### Computed mean nearest-neighbour distance, density of states near the Fermi level and density for crystals of two elements

The table below lists the mean nearest-neighbour distance, density of states near the Fermi level and density of 9 crystals of two elements, calculated with revPBE in GPAW 26.7.0. Whereas the other quantities were calculated, the mean atomic mass is fixed by the chemical formula.

| crystal | structure | mean nearest-neighbour distance (Å) | mean atomic mass (u) | DOS within 0.2 eV of the Fermi level (states/eV per atom) | density (g/cm³) |
|---|---|---|---|---|---|
| SiC | NiAs type | 2.052 | 20 | 0.1 | 3.9 |
| FeCo | CsCl type | 2.486 | 57 | 0.7 | 8.1 |
| Si4Ge3 | C2/m | 2.520 | 47 | 0.3 | 3.9 |
| AlPt | WC type | 2.641 | 111 | 0.3 | 11.9 |
| PtIr | R-3m | 2.768 | 194 | 1.4 | 21.2 |
| PtSn | NiAs type | 2.779 | 157 | 0.4 | 12.3 |
| InPt3 | Cu3Au type | 2.875 | 175 | 0.8 | 17.3 |
| YTe | zinc blende | 2.990 | 108 | 0.7 | 4.4 |
| Zr3Ag | Cu3Au type | 3.132 | 95 | 1.4 | 7.3 |

In most cases, a higher density of states near the Fermi level is accompanied by a larger mean nearest-neighbour distance. Compared with YTe, PtIr has the higher density of states near the Fermi level (1.4 states/eV per atom against 0.7 states/eV per atom) and nevertheless the smaller mean nearest-neighbour distance (2.768 Å against 2.990 Å), contrary to the tendency. The largest mean nearest-neighbour distance in the table belongs to Zr3Ag, at 3.132 Å, while the smallest is that of SiC, at 2.052 Å.